**Computed maximum atomic spin moments across crystals that contain phosphorus**

The table lists the maximum atomic spin moments of 17 crystals that contain phosphorus, calculated with r2SCAN in VASP 6.6.1. The geometries used here had been relaxed with PBE+U. The mean atomic mass is derived from the formula of each crystal and is not a calculated quantity.

| crystal | structure | mean atomic mass (u) | max. spin moment of an atom (μB) |
|---|---|---|---|
| CsMnP3O9 | P-6c2 | 30 | 4.6 |
| MnTlPO4 | P2_1/c | 51 | 4.5 |
| K2MnP2O7 | P-42_1m | 26 | 4.5 |
| VFe3P4O16 | Pm | 25 | 4.2 |
| SrFePO5 | C2 | 32 | 3.9 |
| MnPO4 | Pnma | 25 | 3.8 |
| MnZnPO5 | C2/c | 29 | 3.8 |
| K2FeP2O7 | P-42_1m | 26 | 3.6 |
| LiCoP2O7 | P1 | 22 | 3.1 |
| CoPO4 | Pnma | 26 | 3.1 |
| CrNiPO5 | C2/c | 28 | 2.8 |
| VCoP2O8 | P2_1/m | 25 | 2.8 |
| CoSn2P2O10 | P2_1/c | 35 | 2.7 |
| Cs2Co2P2O7 | Imm2 | 43 | 2.6 |
| CrNi2P2O9 | Iba2 | 27 | 2.2 |
| Ni3PO7 | R3m | 29 | 1.8 |
| BaNiP2O7 | P-1 | 34 | 1.7 |

Sorting by the mean atomic mass does not bring the maximum atomic spin moment into any recognizable order. Averaged over the 4 crystals that contain nickel, the maximum atomic spin moment is 2.1 μB, against 3.6 μB for the rest.